The table lists the minimum optical phonon frequency, Fermi velocity and band gap of 13 crystals of space group Pmm2. All values were calculated with PBE in VASP.

```
crystal   min. optical phonon at Γ (cm⁻¹)  mean Fermi velocity (×10⁵ m/s)  band gap (eV)
AlNi2Sb                               103                           4.917          0.000
ZrHf2Nb                                35                           3.064          0.000
NiIrW2                                 89                           4.212          0.000
TaWN2                                 133                           5.020          0.000
VWC2                                  204                           2.914          0.000
AgIrW2                                 81                           3.847          0.000
Nb2CN                                 182                           3.614          0.000
MnCoNiPd                              124                           2.933          0.000
ScHf2Nb                                60                           2.898          0.000
GaBSbP                                 88                           7.033          0.000
LiInTeO                                58                           4.469          0.000
CuIrW2                                 81                           3.958          0.000
WMoSiN                                129                           3.690          0.000
```

Sorting by the minimum optical phonon frequency does not sort the Fermi velocity in any clear way.